## Density, shear modulus and elastic constant C44 for a set of crystals of three elements

For 11 crystals of three elements, we calculated the density, shear modulus and elastic constant C44 with PET-OMAD-S, using UPET. The results are collected in the table.

| crystal | density (g/cm³) | shear modulus (GPa) | C44 (GPa) |
|---|---|---|---|
| Rb3Y2P3 (R-3m) | 2.6 | 6 | 1.72 |
| TiSnS4 (I-4) | 3.2 | 9 | 13.13 |
| ZnHgSe2 (P3m1) | 6.9 | 19 | 17.56 |
| BaAuSb (P6_3/mmc) | 8.4 | 27 | 23.43 |
| NbPbO3 (cubic perovskite) | 8.7 | 57 | 33.49 |
| Al5As2P3 (R3m) | 2.9 | 39 | 34.56 |
| V3Ga3N8 (P-6) | 4.4 | 41 | 34.64 |
| NbFeSb (half-Heusler) | 8.8 | 71 | 55.81 |
| Li2PdSb (F-43m) | 6.4 | 27 | 57.91 |
| Hf2TaC3 (I4/mmm) | 13.5 | 172 | 137.53 |
| Hf4TaC5 (R-3m) | 13.3 | 170 | 200.14 |

- The shear modulus and the elastic constant C44 tend to move together in this table, although not every pair of crystals follows the pattern.
- NbPbO3 and Li2PdSb go against this tendency. The shear modulus is 57 GPa for NbPbO3 and 27 GPa for Li2PdSb, so it is higher for NbPbO3, but the elastic constant C44 of NbPbO3 is lower: 33.49 GPa compared with 57.91 GPa.
- The shear modulus ranges from 6 GPa for Rb3Y2P3 to 172 GPa for Hf2TaC3.